Table of densities of states near the Fermi level: crystals of space group P-6m2

The table lists densities of states near the Fermi level for 12 crystals of space group P-6m2, calculated with PBE in CP2K 2026.2. Structures were relaxed beforehand with rev-vdW-DF2. The mean atomic mass is derived from the formula alone.

| crystal | DOS within 0.2 eV of the Fermi level (states/eV per atom) | mean atomic mass (u) |
|---|---|---|
| PtMoS4 | 0.50 | 69.88 |
| TaMoS4 | 0.39 | 67.52 |
| TaReTe4 | 0.80 | 146.26 |
| RuAsBr | 1.47 | 85.30 |
| TaReS4 | 0.72 | 82.57 |
| NbRuSe4 | 0.80 | 84.98 |
| GaBAs2 | 0.04 | 57.59 |
| TaWS4 | 0.39 | 82.17 |
| TaMoSe4 | 0.43 | 98.80 |
| NbSbBr | 0.68 | 98.19 |
| TaCrTe4 | 0.67 | 123.89 |
| TaCrS4 | 0.41 | 60.20 |

Of all entries, RuAsBr has the highest density of states near the Fermi level (1.47 states/eV per atom) and GaBAs2 the lowest (0.04 states/eV per atom). By and large, the crystals with the higher density of states near the Fermi level are also those with the higher mean atomic mass. TaReS4 and TaMoSe4 break the pattern. The density of states near the Fermi level of TaReS4 is higher (0.72 states/eV per atom against 0.43 states/eV per atom), but its mean atomic mass is lower (82.57 u against 98.80 u).